### Table of band gap, ionisation energy and electron affinity for films with (100) faces

The table lists the band gap, ionisation energy and electron affinity of 13 films with (100) faces, calculated with HSE06 in VASP 6.6.1. These calculations were performed on structures previously relaxed with PBE.

```
crystal,crystal structure,film,band gap (eV),ionisation energy (eV),electron affinity (eV)
SrZrO3(100),Pnma,5.9 Å,4.547,6.042,1.5
ZrO2(100),–,"9 Å, Zr at the surface",4.305,6.027,1.7
ZrHfO4(100),I-4m2,4.0 Å,6.126,8.435,2.3
ScGaO3(100),C2/m,12.7 Å,5.139,7.617,2.5
Li4AgCl5(100),I4/mmm,5.6 Å,2.769,5.717,2.9
HfTiO4(100),I-4m2,7.8 Å,4.589,7.920,3.3
TiSnPb2O6(100),I4/m,11.4 Å,3.126,6.687,3.6
AlIn2Sb3(100),I-4m2,9.2 Å,1.408,5.032,3.6
AlInO3(100),C2/m,12.8 Å,3.934,7.739,3.8
MgHg2Te2Se(100),I-4m2,9.2 Å,1.551,5.816,4.3
HfSiSe(100),P4/nmm,3.6 Å,0.465,5.095,4.6
GeO2(100),rutile,9.0 Å,3.701,9.797,6.1
WO3(100),P4/ncc,13.4 Å,2.150,9.708,7.6
```

In most cases, a larger electron affinity was accompanied by a smaller band gap. The trend was broken by GeO2(100) and AlIn2Sb3(100): although the electron affinity was larger for GeO2(100) (6.1 eV) than for AlIn2Sb3(100) (3.6 eV), the band gap of GeO2(100) was larger, at 3.701 eV against 1.408 eV. An additional deviation was observed between AlInO3(100) and Li4AgCl5(100). Compared with Li4AgCl5(100), AlInO3(100) showed a larger electron affinity (3.8 eV against 2.9 eV), while its band gap was larger (3.934 eV against 2.769 eV). Averaged over the 9 crystals that contain oxygen, the band gap was 4.180 eV, whereas the average over the rest was 1.548 eV.